# Crystals of space group P3m1 compared by density and volume per atom

The table collects PBE results from the unnamed code for the density and volume per atom of 9 crystals of space group P3m1.

| crystal | density (g/cm³) | volume per atom (Å³) |
|---|---|---|
| HfTaNb2N4 | 11.38 | 11.0 |
| TaSi5C6 | 4.89 | 11.1 |
| AlCu | 5.43 | 13.9 |
| SiGe6C | 4.83 | 20.5 |
| Si2Ge | 3.33 | 21.4 |
| Ge11C | 5.12 | 21.9 |
| Ge2SnPb3C2 | 7.48 | 25.2 |
| Cd4Pb2TeS5 | 5.25 | 30.4 |
| ZnCdTe2 | 5.47 | 32.8 |

With 32.8 Å³, ZnCdTe2 tops the table in volume per atom, and HfTaNb2N4 comes last with 11.0 Å³. No consistent trend links the density to the volume per atom among the crystals listed. In units of u and Å³, the ratio of mean atomic mass to volume per atom, times 1.6605, gives the density in g/cm³. Although the density of TaSi5C6 (4.89 g/cm³) is close to that of SiGe6C (4.83 g/cm³), the two differ clearly in volume per atom, with 11.1 Å³ and 20.5 Å³.